### Distance to the site's neighbours and change in volume per atom of point defects in crystals that contain selenium

Shown below are 17 point defects in crystals that contain selenium with their distance to the site's neighbours and change in volume per atom. All values were calculated with CHGNet 0.3.0+D3(BJ) using the chgnet package.

```
crystal       crystal structure                                                                defect  mean distance to neighbours (Å)  change in volume (%)
Zn2SeS                    P-4m2      N-doped, +2% biaxial strain in the (001) plane, cell of 32 atoms                           1.9768                 −3.60
SnSeS                      P3m1                                                                25% Nb                           2.5642                 −3.60
HfSe2                 CdI2 type                     12.5% N, −0.5% biaxial strain in the (0001) plane                           2.0434                 −3.10
ZrHfSe2S2                  P3m1                                             N-doped, cell of 24 atoms                           2.0631                 −1.90
Mo2TeSeS2                  P3m1                                             P-doped, cell of 24 atoms                           2.4242                 −1.63
Cd3HgSeS3                  P3m1                                            Al-doped, cell of 32 atoms                           2.2728                 −1.50
WMoSe3S                    P3m1                                             V-doped, cell of 24 atoms                           2.4854                 −0.79
InSe                   P6_3/mmc  Ge-doped, −4.5% biaxial strain in the (0001) plane, cell of 32 atoms                           2.5385                 −0.69
WMoSe4                    P-6m2                                             P-doped, cell of 24 atoms                           2.4446                 −0.56
Bi2Sb2Te3Se3                R3m                                            Pb-doped, cell of 30 atoms                           3.1151                 −0.52
Mo2SeS3                   P-3m1                                            Cl-doped, cell of 36 atoms                           2.5073                 −0.04
WMoSeS3                    P3m1                                             P-doped, cell of 36 atoms                           2.4302                  0.02
GaIn3Se4                   P3m1                                            Sb-doped, cell of 32 atoms                           2.7897                  0.60
GaInSeS                    P3m1                                                                25% As                           2.6868                  1.39
W3MoSeS7                   P3m1                                                              14.3% Sb                           2.7923                  2.20
Mo2TeSe3                   P3m1                                            In-doped, cell of 24 atoms                           2.6833                  2.59
RuPSe                    P2_1/c                                                                25% Te                           2.5189                  5.71
```

On the whole, the change in volume per atom and the distance to the site's neighbours rise together: where the change in volume per atom is larger, the distance to the site's neighbours is mostly larger too. The trend does not hold everywhere. Compared with Pb-doped Bi2Sb2Te3Se3, RuPSe with 25% Te has a larger change in volume per atom (5.71 % against −0.52 %), but its distance to the site's neighbours is smaller (2.5189 Å against 3.1151 Å).